Each row of the table corresponds to one of 13 crystals that contain bismuth and gives its volume per atom and maximum zone-centre phonon frequency without LO shift. The values were calculated with MACE-MPA-0 using MACE.

```json
[
  {"crystal": "FeRuBi2O6", "structure": "Cm", "volume per atom (Å³)": 13.57, "max. phonon at Γ, no LO shift (cm⁻¹)": 549.34},
  {"crystal": "Zn2AgBiO4", "structure": "Pmc2_1", "volume per atom (Å³)": 14.17, "max. phonon at Γ, no LO shift (cm⁻¹)": 516.04},
  {"crystal": "NaZr2BiO6", "structure": "P4mm", "volume per atom (Å³)": 15.08, "max. phonon at Γ, no LO shift (cm⁻¹)": 722.28},
  {"crystal": "TaSn2BiO6", "structure": "P4/mmm", "volume per atom (Å³)": 15.44, "max. phonon at Γ, no LO shift (cm⁻¹)": 763.00},
  {"crystal": "KBiO3", "structure": "cubic perovskite", "volume per atom (Å³)": 15.99, "max. phonon at Γ, no LO shift (cm⁻¹)": 490.83},
  {"crystal": "Ba2TaBiO6", "structure": "Fm-3m", "volume per atom (Å³)": 16.49, "max. phonon at Γ, no LO shift (cm⁻¹)": 758.83},
  {"crystal": "K4BiPO5", "structure": "Amm2", "volume per atom (Å³)": 23.34, "max. phonon at Γ, no LO shift (cm⁻¹)": 987.19},
  {"crystal": "BiSbSe3", "structure": "Immm", "volume per atom (Å³)": 27.67, "max. phonon at Γ, no LO shift (cm⁻¹)": 159.50},
  {"crystal": "Cd2Bi", "structure": "P-6m2", "volume per atom (Å³)": 27.72, "max. phonon at Γ, no LO shift (cm⁻¹)": 89.26},
  {"crystal": "Al8Bi3Sb3P2", "structure": "P3m1", "volume per atom (Å³)": 28.61, "max. phonon at Γ, no LO shift (cm⁻¹)": 389.97},
  {"crystal": "AgAuBi8", "structure": "C222", "volume per atom (Å³)": 30.46, "max. phonon at Γ, no LO shift (cm⁻¹)": 99.48},
  {"crystal": "AlGaBiSb", "structure": "R3m", "volume per atom (Å³)": 31.51, "max. phonon at Γ, no LO shift (cm⁻¹)": 268.41},
  {"crystal": "Rb3K3Bi2", "structure": "P-6m2", "volume per atom (Å³)": 49.76, "max. phonon at Γ, no LO shift (cm⁻¹)": 109.90}
]
```

Looking at the volume per atom and the maximum zone-centre phonon frequency without LO shift side by side, one tends to fall as the other rises: a larger volume per atom mostly comes with a lower maximum zone-centre phonon frequency without LO shift. Set against Zn2AgBiO4, K4BiPO5 breaks the pattern: with 23.34 Å³ its volume per atom is larger than the 14.17 Å³ of Zn2AgBiO4, but with 987.19 cm⁻¹ its maximum zone-centre phonon frequency without LO shift is higher than the 516.04 cm⁻¹ of Zn2AgBiO4. The same kind of departure appears when TaSn2BiO6 is compared with FeRuBi2O6. The volume per atom of TaSn2BiO6 is larger, at 15.44 Å³ versus 13.57 Å³, while its maximum zone-centre phonon frequency without LO shift is higher, at 763.00 cm⁻¹ versus 549.34 cm⁻¹. The volume per atom is largest for Rb3K3Bi2, with 49.76 Å³, and smallest for FeRuBi2O6, with 13.57 Å³.